## Electron affinity and minimum direct gap of films that contain sulfur

The table below lists the electron affinity and minimum direct gap of 7 films that contain sulfur, all calculated with PBEsol+D3(BJ) in SIESTA. The crystal structures used here had previously been relaxed with PBEsol.

| crystal | crystal structure | film | electron affinity (eV) | minimum direct gap (eV) |
|---|---|---|---|---|
| Ag2GeS3(100) | Cmc2_1 | 11.7 Å | 4.464 | 1.16 |
| KCuS2(100) | Cmcm | 13.5 Å | 4.359 | 0.31 |
| Zn3Hg3Se4S2(100) | – | 11 Å, S at the surface | 4.356 | 1.17 |
| Cd2SeS(010) | Pmc2_1 | 7.3 Å | 4.162 | 1.50 |
| ZnSiCS(11-20) | R3m | 9.9 Å | 3.895 | 1.17 |
| Zn4HgS5(11-20) | R3m | 3.8 Å | 3.397 | 2.70 |
| MgS(110) | rock salt | 14.6 Å | 3.090 | 1.75 |

The minimum direct gaps range from 0.31 eV for KCuS2(100) to 2.70 eV for Zn4HgS5(11-20). Crystals with a larger minimum direct gap tend to have a smaller electron affinity, although the trend is not without exceptions. The trend does not hold for Ag2GeS3(100) and KCuS2(100). Although the minimum direct gap of Ag2GeS3(100) is larger (1.16 eV compared with 0.31 eV), its electron affinity of 4.464 eV is larger than the 4.359 eV of KCuS2(100).